**Calculated band gaps of crystals of space group P2_1/c**

The entries of the following table give the band gaps of 7 crystals of space group P2_1/c, as computed with rSCAN in GPAW. Structural relaxation had been carried out with r2SCAN before the properties were calculated. The mean atomic mass listed in the table is obtained from the formula, not from the calculations.

```
crystal,band gap (eV),mean atomic mass (u)
Na2CuF4,1.5,26.5
Ag2Se,0.0,98.2
Ag2Te,0.0,114.4
K2SnI6,1.1,106.5
Rb2SnI6,0.9,116.8
HfO2,4.6,70.2
Pt5Se4,0.0,143.5
```

In these crystals, a higher mean atomic mass generally goes along with a smaller band gap. Comparing Rb2SnI6 with Ag2Se shows a departure from the tendency: Rb2SnI6 has the higher mean atomic mass (116.8 u versus 98.2 u) but the larger band gap (0.9 eV versus 0.0 eV).